**Films with (11-20) faces: surface energy and work function**

The table that follows gathers 8 films with (11-20) faces together with their surface energy and work function. The values are not measured but calculated, with PBE as implemented in VASP.

```
crystal           crystal structure   film  surface energy (J/m²)  work function (eV)
Ru(11-20)                       hcp  6.8 Å                   3.38                 4.5
GePb2C(11-20)                   R3m  6.2 Å                  −0.30                 3.4
Zr2Co2SbP(11-20)                R3m  8.3 Å                   1.75                 3.8
Ge2Sn3C(11-20)                 P3m1  6.2 Å                   0.30                 4.4
Al7Cu(11-20)                   R-3m  4.3 Å                   1.00                 4.2
LiSiGe(11-20)                   R3m  5.8 Å                   0.71                 4.0
Zr4CN3(11-20)                  R-3m  8.2 Å                   2.73                 2.8
Hf3N2(11-20)                    R3m  8.0 Å                   2.22                 3.5
```

The largest work function in the table belongs to Ru(11-20) and the smallest to Zr4CN3(11-20). Between work function and surface energy the table shows no evident connection.